Listed below are 11 crystals that contain aluminium with their elastic constant C33, Young's modulus, elastic constant C12 and mean nearest-neighbour distance, as obtained from PET-OMAD-S calculations in UPET 0.3.1.

\begin{tabular}{lrrrrr}
\hline
crystal & structure & C33 (GPa) & Young's modulus (GPa) & C12 (GPa) & mean nearest-neighbour distance (Å) \\
\hline
TiAlMoC & P-6m2 & 288.7 & 263.92 & 89.22 & 2.27 \\
Ti4AlInN2 & P-6m2 & 261.5 & 228.60 & 78.09 & 2.27 \\
ScAlGa4N6 & P3m1 & 325.1 & 206.29 & 118.78 & 1.95 \\
ScAl2InN4 & I-4 & 204.3 & 173.40 & 142.51 & 1.96 \\
TiTaAl5Mo & P4/mmm & 185.2 & 169.67 & 129.54 & 2.73 \\
Al2Cu4Pt & R3m & 233.4 & 156.47 & 103.31 & 2.54 \\
Al2AsN & P-4m2 & 163.9 & 141.13 & 61.77 & 2.09 \\
Al4AsP3 & I-42m & 114.8 & 104.40 & 60.28 & 2.38 \\
LaAlGe & I4\_1md & 139.1 & 103.61 & 50.23 & 2.73 \\
AlGa3SbP3 & R3m & 138.9 & 99.93 & 45.06 & 2.38 \\
Al3GaSb4 & I-42m & 73.8 & 71.80 & 34.32 & 2.65 \\
\hline
\end{tabular}

Crystals with a higher Young's modulus tend to have a higher elastic constant C33. The tendency does not hold in every case. Compare TiAlMoC and ScAlGa4N6: the former has the higher Young's modulus (263.92 GPa against 206.29 GPa), but its elastic constant C33 is lower (288.7 GPa against 325.1 GPa). Among the 4 crystals that contain nitrogen, the elastic constant C33 averages 238.7 GPa. The other crystals average 167.7 GPa. Across the table, the elastic constant C33 ranges from 73.8 GPa for Al3GaSb4 to 325.1 GPa for ScAlGa4N6.